Computed ionisation energy, electron affinity and minimum direct gap of films with (010) faces

This table collects calculated ionisation energy, electron affinity and minimum direct gap for 7 films with (010) faces. The method throughout is HISS+SOC, and the program is the unnamed code. The crystal structures were relaxed beforehand with HSE06, a different method from the one used for the values here.

| crystal | crystal structure | film | ionisation energy (eV) | electron affinity (eV) | minimum direct gap (eV) |
|---|---|---|---|---|---|
| HfO2(010) | Pnma | 4.9 Å | 9.3 | 2.2 | 7.170 |
| YS2(010) | C2/m | 6.4 Å | 5.5 | 2.5 | 3.074 |
| Sr2ZnBiP(010) | P2_1/m | 4.5 Å | 4.3 | 2.7 | 1.574 |
| TaGaO4(010) | P2/c | 16.7 Å | 9.5 | 3.6 | 5.842 |
| NbGaO4(010) | P2/c | 11.1 Å | 9.2 | 4.0 | 5.196 |
| SrAgBiSe3(010) | P2_1/m | 6.3 Å | 5.4 | 4.1 | 1.342 |
| Ag2SnTe2Se(010) | Cmc2_1 | 13.4 Å | 5.4 | 4.3 | 1.086 |

The largest minimum direct gap in the table belongs to HfO2(010) (7.170 eV). The smallest minimum direct gap belongs to Ag2SnTe2Se(010) (1.086 eV). The ionisation energy and the minimum direct gap tend to go together here. Where the ionisation energy is higher, the minimum direct gap is mostly larger as well. Compare Ag2SnTe2Se(010) with Sr2ZnBiP(010): the ionisation energy of Ag2SnTe2Se(010) is higher (5.4 eV against 4.3 eV), while its minimum direct gap is smaller (1.086 eV against 1.574 eV). This runs against the tendency. The 3 crystals that contain oxygen have a mean minimum direct gap of 6.069 eV. For the others the mean is 1.769 eV.